Calculated effective hole mass, effective electron mass and minimum direct gap for crystals that contain phosphorus

For 9 crystals that contain phosphorus, we calculated the effective hole mass, effective electron mass and minimum direct gap with HSE06 in VASP, and the results are gathered in the table below.

| crystal | hole mass (mₑ) | electron mass (mₑ) | minimum direct gap (eV) |
|---|---|---|---|
| Na3P (ReO3 type) | 1.33 | 0.241 | 1.1 |
| Cu3P (ReO3 type) | 0.73 | 0.295 | 1.4 |
| GaAlP2 (P3m1) | 0.35 | 0.317 | 2.4 |
| Cu2AgPSe4 (I-42m) | 0.32 | 0.144 | 1.4 |
| SrMg2AsP (P3m1) | 0.31 | 0.368 | 2.6 |
| Al6SbAs4P (P3m1) | 0.29 | 0.384 | 1.3 |
| InP (wurtzite) | 0.23 | 0.089 | 1.5 |
| Ga2BAs2P (Imm2) | 0.21 | 0.306 | 1.4 |
| ZnSiSbP (I2_12_12_1) | 0.21 | 0.210 | 1.1 |

We find no clear connection between the effective electron mass and the minimum direct gap in these crystals.